## Density of states near the Fermi level, work function and surface energy of films with (0001) faces, calculated values

Using CP2K with PBEsol, the density of states near the Fermi level, work function and surface energy were calculated for 7 films with (0001) faces, and the results are collected below.

```
crystal       crystal structure    film  DOS within 0.2 eV of the Fermi level (states/eV per atom)  work function (eV)  surface energy (J/m²)
Li2AgP(0001)           P6_3/mmc  11.4 Å                                                        0.1                 2.0                  0.529
Ti(0001)                 P6/mmm   6.5 Å                                                        1.3                 3.2                  2.113
In3Ni2(0001)              P-3m1  10.5 Å                                                        0.4                 4.2                  1.201
Al3Ni2(0001)              P-3m1   9.7 Å                                                        0.2                 4.2                  1.853
VSi2(0001)               P6_422  12.6 Å                                                        0.6                 4.3                  2.386
Ru(0001)                    hcp   4.3 Å                                                        1.3                 5.2                  2.942
PtIr3(0001)            P6_3/mmc   6.7 Å                                                        1.5                 5.8                  2.293
```

The density of states near the Fermi level ranges from 0.1 states/eV per atom for Li2AgP(0001) to 1.5 states/eV per atom for PtIr3(0001). In general, the density of states near the Fermi level is higher where the surface energy is higher, although the trend is not strict. VSi2(0001) and Ti(0001) run against this tendency. The surface energy of VSi2(0001) is higher (2.386 J/m² against 2.113 J/m²), yet its density of states near the Fermi level is lower (0.6 states/eV per atom against 1.3 states/eV per atom).